Point defects in crystals that contain gallium, calculated defect formation energy, maximum shift of a host atom and outward shift of the neighbours

Logged here are 12 point defects in crystals that contain gallium with their defect formation energy, maximum shift of a host atom and outward shift of the neighbours, computed at the SevenNet-l3i5 level using SevenNet 0.13.0.

| crystal | crystal structure | defect | defect formation energy (eV) | max. shift of a host atom (Å) | mean outward shift of neighbours (Å) |
|---|---|---|---|---|---|
| GaIn2Sb3 | P3m1 | In vacancy (site 2 of 2), cell of 23 atoms | 1.0 | 0.3 | -0.321 |
| Al2Ga3As5 | R3m | Ga vacancy (site 2 of 3), cell of 39 atoms | 2.1 | 0.3 | -0.263 |
| Al2Ga2PN3 | Pmm2 | N vacancy (site 2 of 3), cell of 31 atoms | 3.3 | 0.3 | -0.142 |
| Ga5InN6 | P3m1 | N vacancy (site 5 of 6), cell of 35 atoms | 4.3 | 0.2 | -0.081 |
| Al3GaO6 | R3 | O vacancy (site 1 of 2), cell of 39 atoms | 5.8 | 0.6 | -0.057 |
| Al3Ga4As7 | R3m | Ga-on-As antisite (site 6 of 7), cell of 56 atoms | 2.3 | 0.1 | 0.018 |
| NbGaC2 | P6_3mc | Ga-on-Nb antisite, cell of 32 atoms | 1.8 | 0.3 | 0.038 |
| GaInTe2 | P2/m | In-on-Ga antisite (site 1 of 2), cell of 24 atoms | -0.2 | 0.1 | 0.050 |
| GaInN2 | R3m | In vacancy, cell of 27 atoms | 6.0 | 0.2 | 0.051 |
| GaAl3N4 | P-42m | Ga-on-Al antisite (site 1 of 2), −3% biaxial strain in the (001) plane, cell of 32 atoms | 1.9 | 0.1 | 0.052 |
| Al4GaInN6 | Cm | Al vacancy (site 3 of 4), cell of 23 atoms | 9.2 | 0.2 | 0.192 |
| Al3GaSb4 | P-43m | Sb-on-Al antisite, cell of 32 atoms | 1.4 | 0.2 | 0.196 |

The defect formation energy is highest for the Al vacancy in Al4GaInN6 (9.2 eV) and lowest for the In-on-Ga antisite in GaInTe2 (-0.2 eV). In this table there is no clear relation between defect formation energy and maximum shift of a host atom. The 5 crystals that contain nitrogen have a mean defect formation energy of 4.9 eV, against 2.0 eV for the others.